### Table of bulk modulus, transverse speed of sound and elastic constant C13 for crystals that contain potassium

Calculations with PET-MAD-S 1.6, run in UPET, provide the bulk modulus, transverse speed of sound and elastic constant C13 of the 17 crystals that contain potassium below. The formula gives the mean atomic mass directly. It is not an outcome of the calculations.

| crystal | bulk modulus (GPa) | transverse speed of sound (km/s) | mean atomic mass (u) | C13 (GPa) |
|---|---|---|---|---|
| KYS2 (R-3m) | 46.2 | 3.19 | 48.0 | 24.7 |
| K2AgF4 (I4/mmm) | 44.9 | 2.10 | 37.4 | 36.0 |
| K2Ag2TeSe (P4mm) | 28.5 | 1.68 | 83.4 | 21.4 |
| K2Sn2SbP (P3m1) | 27.6 | 2.10 | 78.1 | 16.7 |
| K2ClF (P4/mmm) | 23.7 | 2.53 | 33.2 | 8.0 |
| KScTe2 (R-3m) | 23.6 | 2.36 | 84.8 | 8.1 |
| KSr2AsI2 (P-6m2) | 22.8 | 1.69 | 90.5 | 12.2 |
| K2ZnCdBi2 (P-6m2) | 21.9 | 1.71 | 112.3 | 9.9 |
| KTlCl2 (P-3m1) | 19.4 | 1.55 | 78.6 | 14.1 |
| KHCl2 (I4/mcm) | 17.5 | 2.23 | 27.8 | 9.5 |
| KCaI3 (P4/mbm) | 17.2 | 1.49 | 92.0 | 8.7 |
| KAsTe2 (P4/mbm) | 16.7 | 1.37 | 92.3 | 7.3 |
| K6ZnTe4 (P6_3mc) | 16.2 | 1.58 | 73.7 | 13.1 |
| K4PCl (P-6m2) | 15.6 | 1.87 | 37.1 | 3.2 |
| K2MgI4 (I4/mmm) | 14.3 | 1.40 | 87.2 | 9.2 |
| KHBr2 (I4/mcm) | 13.7 | 1.63 | 50.0 | 7.2 |
| K2PbBr6 (P4/mnc) | 13.5 | 1.23 | 85.0 | 8.8 |

KYS2 shows the highest transverse speed of sound in the table, at 3.19 km/s, while K2PbBr6 shows the lowest transverse speed of sound, at 1.23 km/s. The transverse speed of sound and the bulk modulus mostly rise together: a higher transverse speed of sound usually comes with a higher bulk modulus. Against the trend, the bulk modulus of KHCl2 is lower than that of K2Ag2TeSe, 17.5 GPa against 28.5 GPa, although its transverse speed of sound is higher, 2.23 km/s against 1.68 km/s.

Calculations of this kind do not show whether all of these crystals can be made. Some of them exist only on paper.